Each row below is one of 6 point defects in crystals that contain cadmium, with its change in volume per atom and density of states near the Fermi level as calculated by the unnamed code using PBEsol.

| crystal | crystal structure | defect | change in volume (%) | DOS within 0.4 eV of the Fermi level (states/eV per atom) |
|---|---|---|---|---|
| AlCd2AgTe4 | Pmm2 | I-doped, cell of 32 atoms | 1.370 | 0.1 |
| CaCdBiF | P4/nmm | Se-doped, cell of 32 atoms | 0.995 | 0.1 |
| Cd4TeS3 | R-3m | In-doped, cell of 32 atoms | 0.389 | 0.1 |
| CdSnSb2 | R3m | P-doped, cell of 28 atoms | -2.025 | 0.3 |
| Cd3SeS2 | P-3m1 | N-doped, cell of 24 atoms | -2.518 | 0.3 |
| Cd3Ni3S4 | Pm | 25% P | -0.643 | 0.5 |

On the whole, change in volume per atom and density of states near the Fermi level move in opposite directions here: a larger change in volume per atom usually comes with a lower density of states near the Fermi level. An example that goes the other way: the change in volume per atom of Cd3Ni3S4 with 25% P (-0.643 %) is larger than that of N-doped Cd3SeS2 (-2.518 %), and still Cd3Ni3S4 with 25% P has a higher density of states near the Fermi level, 0.5 states/eV per atom compared with 0.3 states/eV per atom.